Calculated values of minimum optical phonon frequencies for crystals of two elements

For 12 crystals of two elements, the minimum optical phonon frequencies were calculated with HSE06, using the unnamed plane-wave code, and are given in the following table. The column of mean atomic masses does not derive from the calculations. It follows from the composition given by the formula.

| crystal | structure | min. optical phonon at Γ (cm⁻¹) | mean atomic mass (u) |
|---|---|---|---|
| MoO2 | P4_2/mnm | 171.9 | 42.6 |
| Nb2O5 | C2/m | 130.4 | 38.0 |
| ZrO2 | P4_2/mnm | 128.8 | 41.1 |
| Ti3Cu | Pm-3n | 124.5 | 51.8 |
| MoN | P6_3/mmc | 124.5 | 55.0 |
| Zr3In | I4/mmm | 113.5 | 97.1 |
| MgZr3 | I4/mmm | 74.0 | 74.5 |
| CdP2 | Pna2_1 | 59.7 | 58.1 |
| NbAu2 | P6/mmm | 55.6 | 162.3 |
| InFe | P6/mmm | 29.2 | 85.3 |
| TiSe2 | P4_2/mnm | -67.2 | 68.6 |
| TiPd7 | Fm-3m | -67.7 | 99.1 |

Crystals with a higher minimum optical phonon frequency tend to have a lower mean atomic mass. The tendency does not hold for Zr3In and TiSe2. With a minimum optical phonon frequency of 113.5 cm⁻¹, Zr3In exceeds TiSe2 (-67.2 cm⁻¹), but the mean atomic mass of Zr3In, 97.1 u, is higher than that of TiSe2, 68.6 u.

The table reports imaginary phonon frequencies with a negative sign. A structure for which such a frequency appears is not stable in the form given.